Listed below are 15 crystals that contain rubidium together with their band gaps, as calculated with PBEsol using SIESTA. The structures were taken from an earlier relaxation with r2SCAN. The mean atomic mass requires no calculation, since it is determined by the formula alone.

```
crystal              band gap (eV)  mean atomic mass (u)
Cs3RbPb4Br12 (Pm)             2.79                113.59
CsRb3Pb4Br12 (Pm)             2.76                108.85
RbPbBr3 (Pnma)                2.74                106.48
Rb3Ag3As2 (R-3m)              1.38                 91.23
Rb2ZnNiCl6 (P-3m1)            1.22                 50.77
Rb2MnS2 (Ibam)                1.10                 58.00
Rb2InAgCl6 (Fm-3m)            0.95                 60.63
Rb4Ni3Pd3S8 (C2)              0.79                 60.76
CsRbSn2Br6 (P4/mmm)           0.42                 93.52
CsRbPdIBr5 (Imm2)             0.15                 94.58
RbFeCl3 (P6_3/mmc)            0.00                 49.53
RbCoCl3 (P6_3/mmc)            0.00                 50.15
Rb2ZnCoCl6 (P-3m1)            0.00                 50.79
RbCuCl3 (P6_3/mmc)            0.00                 51.07
Rb2ZnCuCl6 (P-3m1)            0.00                 51.26
```

For most pairs of crystals, the one with the larger band gap also has the higher mean atomic mass. The trend does not hold for Rb2ZnNiCl6 and CsRbPdIBr5. Although the band gap of Rb2ZnNiCl6 is larger, at 1.22 eV compared with 0.15 eV, its mean atomic mass is lower: 50.77 u against 94.58 u. Rb2MnS2 and CsRbSn2Br6 form a further exception: the larger band gap belongs to Rb2MnS2 (1.10 eV compared with 0.42 eV), yet its mean atomic mass is lower (58.00 u compared with 93.52 u). The 3 crystals that contain lead have a mean band gap of 2.76 eV, while the others average 0.50 eV.